Calculated maximum shift of a host atom, outward shift of the neighbours and maximum atomic spin moment for sodium vacancies

Below, the table shows the maximum shift of a host atom, outward shift of the neighbours and maximum atomic spin moment of 12 sodium vacancies, as we calculate them with PBE in VASP.

```
crystal    crystal structure                                                               defect  max. shift of a host atom (Å)  mean outward shift of neighbours (Å)  max. spin moment of an atom (μB)
NaNiO2                  C2/m                                         Na vacancy, cell of 35 atoms                          0.232                                  0.09                              0.72
Na6BrCl5                Cmmm                           Na vacancy (site 4 of 4), cell of 23 atoms                          0.149                                  0.04                              0.18
Na5ReO6                 C2/m                           Na vacancy (site 3 of 3), cell of 35 atoms                          0.108                                  0.09                              0.16
NaAlSi2O6               C2/c                                         Na vacancy, cell of 39 atoms                          0.089                                  0.03                              0.13
Na2MgSiO4                 Pc                           Na vacancy (site 2 of 2), cell of 31 atoms                          0.234                                  0.13                              0.12
Na2Te           antifluorite                                         Na vacancy, cell of 23 atoms                          0.114                                  0.07                              0.10
K2NaGaP2                Ibam                                         Na vacancy, cell of 23 atoms                          0.280                                 −0.08                              0.10
Na6CdCl8               Fm-3m                                         Na vacancy, cell of 29 atoms                          0.104                                  0.08                              0.09
NaTlO2                  R-3m                                         Na vacancy, cell of 27 atoms                          0.129                                  0.12                              0.08
NaSbO3                 Fd-3m                                         Na vacancy, cell of 39 atoms                          0.132                                  0.07                              0.07
KNaSb2O6                  R3                                         Na vacancy, cell of 39 atoms                          0.291                                  0.04                              0.06
NaH                   I4/mmm  Na vacancy, +1% biaxial strain in the (001) plane, cell of 31 atoms                          0.185                                  0.17                              0.04
```

The maximum shift of a host atom does not follow the maximum atomic spin moment in any clear way here. The maximum atomic spin moment ranges from 0.04 μB for the Na vacancy in NaH up to 0.72 μB for the Na vacancy in NaNiO2.